**Mean nearest-neighbour distance, Young's modulus, elastic constant C33 and minimum optical phonon frequency in crystals that contain copper**

The table lists mean nearest-neighbour distance, Young's modulus, elastic constant C33 and minimum optical phonon frequency for 10 crystals that contain copper. All values were calculated with EAM in LAMMPS.

```
crystal,structure,mean nearest-neighbour distance (Å),Young's modulus (GPa),C33 (GPa),min. optical phonon at Γ (cm⁻¹)
TaCu2,P6/mmm,2.5125,139.98,315.61,-27.8
Ti7Al4Cu3,P4mm,2.7790,72.81,92.56,34.1
Al2NiCuPt,P3m1,2.4838,95.89,151.41,37.5
Ni2Cu4Pt,R3m,2.5295,145.50,254.52,40.0
Cu2Ag3,P4/nmm,2.7093,81.04,128.90,41.1
CoCu2Ag,R-3m,2.5614,93.32,226.14,52.3
NiCu2Pt,R-3m,2.5280,136.89,252.01,57.7
Cu3Pt2,I4/mmm,2.5703,139.05,186.67,82.3
CoCu,R-3m,2.5231,159.95,256.44,121.7
CoNi2Cu,I-4m2,2.5095,196.42,222.30,200.1
```

TaCu2 has the highest elastic constant C33 in the table, 315.61 GPa. Ti7Al4Cu3 has the lowest, 92.56 GPa. The table shows a tendency: a higher Young's modulus goes mostly with a higher elastic constant C33. CoNi2Cu and TaCu2 go against this. CoNi2Cu has the higher Young's modulus (196.42 GPa against 139.98 GPa), yet its elastic constant C33 is lower: 222.30 GPa against 315.61 GPa. Similar Young's modulus does not mean similar elastic constant C33. For TaCu2 and Cu3Pt2, the Young's modulus is 139.98 GPa and 139.05 GPa, the elastic constant C33 315.61 GPa and 186.67 GPa. Negative entries in the table are imaginary phonon frequencies. A structure with such a mode is not stable in this form.